### Calculated volume per atom, density of states near the Fermi level, band gap and density for crystals of space group C2/m that contain germanium

Below are the volume per atom, density of states near the Fermi level, band gap and density for 6 crystals of space group C2/m that contain germanium. All values come from PBE calculations that I ran in Quantum ESPRESSO.

```
crystal    volume per atom (Å³)  DOS within 0.2 eV of the Fermi level (states/eV per atom)  band gap (eV)  density (g/cm³)
GeSiC2                     11.4                                                      0.159            0.0            4.560
Si4Ge3                     19.9                                                      0.339            0.0            3.944
Y2AlGe2Sn                  22.2                                                      0.409            0.0            5.832
Ti2SiGe                    15.5                                                      0.546            0.0            5.276
Ge3Sn4                     25.5                                                      0.465            0.0            6.444
Ta4Ge3                     17.9                                                      0.650            0.0           12.452
```

Ta4Ge3 has the highest density in the table, at 12.452 g/cm³, and Si4Ge3 the lowest density, at 3.944 g/cm³. The data show a positive link between density and density of states near the Fermi level, although some crystals may not follow it. One exception is GeSiC2: its density is higher than that of Si4Ge3 (4.560 g/cm³ against 3.944 g/cm³), yet its density of states near the Fermi level is lower (0.159 states/eV per atom against 0.339 states/eV per atom).